### Table of volume per atom and formation energy for crystals of space group P-43m

Calculations with PBE, run in the unnamed code, provide the volume per atom and formation energy of the 9 crystals of space group P-43m below.

```
crystal      volume per atom (Å³)  formation energy (eV/atom)
Co4Cu7Si                     13.8                      0.5131
GeC7                          7.2                      0.7015
Mg3Cd3As4                    25.2                     -0.2167
Li4Zn4AsP3                   16.3                     -0.5555
Na7LiSe4                     25.8                     -1.0766
Ca4MgGe4Pb3                  29.7                     -0.2885
Y4Sb2S3                      34.1                     -1.0506
Ge5C3                        14.8                      0.5999
NbAu3Se4                     28.8                     -0.3641
```

The table shows a tendency for the formation energy to be lower when the volume per atom is larger. Compared with Li4Zn4AsP3, Ca4MgGe4Pb3 has a larger volume per atom (29.7 Å³ against 16.3 Å³) and still a formation energy that is higher (-0.2885 eV/atom against -0.5555 eV/atom). The 3 crystals that contain germanium have a mean formation energy of 0.3376 eV/atom, the others a mean of -0.4584 eV/atom. GeC7 shows the highest formation energy in the table, at 0.7015 eV/atom, while Na7LiSe4 shows the lowest formation energy, at -1.0766 eV/atom.